### Values of net spin moment per atom, density and volume per atom across crystals of space group P4/mmm that contain tin

This table holds the net spin moment per atom, density and volume per atom for 10 crystals of space group P4/mmm that contain tin. None of it is measured: the numbers were computed with PBEsol, using VASP. No calculation is needed for the mean atomic mass: it follows from the chemical formula.

```
crystal    net moment per atom (μB)  density (g/cm³)  volume per atom (Å³)  mean atomic mass (u)
Ba2FeSnO6                       0.4              6.9                 13.12                 54.52
Sr2FeSnO6                       0.3              6.0                 12.27                 44.58
Nd2NiSnO6                       0.7              7.7                 12.05                 56.19
Ni6PtSn                         0.2             11.5                 12.03                 83.24
Ca2FeSnO6                       0.3              4.9                 11.81                 35.07
FeNi6Sn                         0.6              9.5                 11.53                 65.84
CoNi6Sn                         0.5              9.6                 11.43                 66.23
Mn6GaSnC2                       0.7              8.2                 11.00                 54.21
Fe2SnPbO6                       0.6              8.1                 10.98                 53.36
Mo2GeSnO8                       0.2              7.1                  9.94                 42.60
```

We see no clear connection between the net spin moment per atom and the mean atomic mass in these crystals.